The table lists the effective electron mass, effective hole mass and minimum direct gap of 9 crystals of four elements, calculated with PBEsol in VASP 6.6.1.

```
crystal     structure  electron mass (mₑ)  hole mass (mₑ)  minimum direct gap (eV)
Zn4HgSeS4         R3m                 0.1            0.39                      0.9
MgZn4Se4S         R3m                 0.1            0.30                      1.4
CaZrPb2O6        P4mm                 0.3            1.11                      1.7
Zr2SnPb3O9         Pm                 0.5            0.77                      2.7
MgCdSn2O4          Pm                 0.5            1.67                      1.0
HfSiSn2O8         R3m                 0.7            3.16                      2.8
La2AlBiO6        I4/m                 0.9            2.78                      2.5
Y2TaNbO8         Immm                 1.0            2.27                      2.4
BaZrAl2O6        Imm2                 1.4            1.34                      3.3
```

In general, where the effective electron mass is larger, the minimum direct gap is larger too. Y2TaNbO8 and Zr2SnPb3O9 go the other way. Y2TaNbO8 has the larger effective electron mass, 1.0 mₑ against 0.5 mₑ, and still its minimum direct gap is smaller, 2.4 eV against 2.7 eV.